Entries: 13 crystals that contain nickel. Columns: Fermi velocity, maximum atomic spin moment and degree of spin polarisation near the Fermi level, as calculated with PBEsol in FLEUR.

| crystal | structure | mean Fermi velocity (×10⁵ m/s) | max. spin moment of an atom (μB) | degree of spin polarisation (%) |
|---|---|---|---|---|
| CoNiMo | P3m1 | 3.061 | 0.91 | 10.3 |
| FeNiMo | P3m1 | 3.064 | 2.29 | 28.7 |
| MnGaNi2 | Heusler | 4.208 | 3.21 | 31.3 |
| Co2NiRu | P4/mmm | 2.664 | 1.14 | 32.3 |
| MnNiRhGe | F-43m | 3.513 | 3.40 | 32.7 |
| Co2NiRu | P-6m2 | 2.905 | 1.34 | 34.5 |
| FeNiPt2 | P2/m | 3.438 | 2.99 | 59.4 |
| CoNiPt2 | R-3m | 3.618 | 1.92 | 60.1 |
| FeCoNi2 | F-43m | 2.294 | 2.67 | 66.0 |
| Ni2Au | I4/mmm | 2.504 | 0.51 | 67.0 |
| Co2NiPd | Cmmm | 3.168 | 1.79 | 74.0 |
| Ni2Au | Immm | 2.228 | 0.51 | 74.5 |
| CoNi3 | I4/mmm | 2.579 | 1.74 | 74.6 |

- Where the maximum atomic spin moment is larger, the Fermi velocity is higher in most cases.
- FeCoNi2 and CoNiMo run against this: FeCoNi2 has the larger maximum atomic spin moment (2.67 μB against 0.91 μB), yet its Fermi velocity is lower, 2.294 ×10⁵ m/s against 3.061 ×10⁵ m/s.
- The Fermi velocity spans 2.228 ×10⁵ m/s (Ni2Au (Immm)) to 4.208 ×10⁵ m/s (MnGaNi2).